Here we collect 15 crystals of space group Imm2 that contain sulfur. For each one the table gives the volume per atom, density and maximum zone-centre phonon frequency without LO shift, calculated with PET-OMat-S using UPET.

```
crystal	volume per atom (Å³)	density (g/cm³)	max. phonon at Γ, no LO shift (cm⁻¹)
In2Se2S	30.2	4.61	326.4
Cd2SnTeS2	24.8	5.97	182.0
Hg7SeS6	27.5	7.22	255.5
ZnHg2SeS2	25.7	6.56	284.8
MgCd2Te2S	31.7	4.68	284.8
Cd5Se4S	29.1	5.19	252.8
Ga2Se2S	25.4	4.31	366.3
Cd3Pb2SeS4	30.6	5.20	253.0
Cd2PbSe2S	31.9	5.39	233.7
Hg4PbS5	28.7	6.78	247.9
Al2Se2S	25.2	3.21	471.5
Ge3TeSeS	24.5	5.15	230.7
Mg3Pb2SeS4	28.5	4.05	339.0
Mg3TeSeS	27.9	3.09	322.3
MgCd2Se2S	27.5	4.42	310.2
```

Crystals with a higher density tend to have a lower maximum zone-centre phonon frequency without LO shift, though not in every case. An example that breaks the pattern: Hg7SeS6 (density 7.22 g/cm³, maximum zone-centre phonon frequency without LO shift 255.5 cm⁻¹) and Ge3TeSeS (density 5.15 g/cm³, maximum zone-centre phonon frequency without LO shift 230.7 cm⁻¹). Although the density of Hg7SeS6 is higher, its maximum zone-centre phonon frequency without LO shift is higher. Replacing one element by the next heavier member of its group lowers the maximum zone-centre phonon frequency without LO shift at each step: Al2Se2S 471.5 cm⁻¹, Ga2Se2S 366.3 cm⁻¹, In2Se2S 326.4 cm⁻¹. Averaged over the 12 crystals that contain selenium, the maximum zone-centre phonon frequency without LO shift is 303.9 cm⁻¹, compared with 238.2 cm⁻¹ for the rest.